Comparing crystals that contain titanium by bulk modulus, mean nearest-neighbour distance and longitudinal speed of sound

For each of 8 crystals that contain titanium, the table gives the bulk modulus, mean nearest-neighbour distance and longitudinal speed of sound, computed with PET-OMat-S using the UPET 0.3.1 code.

| crystal | bulk modulus (GPa) | mean nearest-neighbour distance (Å) | longitudinal speed of sound (km/s) |
|---|---|---|---|
| TiNb2Al9 (C2/m) | 119 | 2.7071 | 7.6 |
| TiTaAl9W (Fmm2) | 126 | 2.6934 | 6.5 |
| Ti3MoGe2 (P-3m1) | 154 | 2.6209 | 5.7 |
| Ti2Pt2SiGe (P-4m2) | 157 | 2.5640 | 5.1 |
| Ti3NbMn4 (C2/m) | 173 | 2.5820 | 6.1 |
| HfTiC2 (C2/m) | 234 | 2.2177 | 7.0 |
| TiAlCN (P4/mmm) | 244 | 2.1120 | 10.0 |
| TiNb2N3 (P-3m1) | 270 | 2.1743 | 7.5 |

Of all the crystals here, TiNb2N3 has the highest bulk modulus, at 270 GPa, and TiNb2Al9 the lowest bulk modulus, at 119 GPa. A higher bulk modulus tends to go with a smaller mean nearest-neighbour distance in this table. The comparison of Ti3NbMn4 with Ti2Pt2SiGe goes against the trend. With 173 GPa to 157 GPa, Ti3NbMn4 has the higher bulk modulus, but with 2.5820 Å to 2.5640 Å, its mean nearest-neighbour distance is the larger of the two.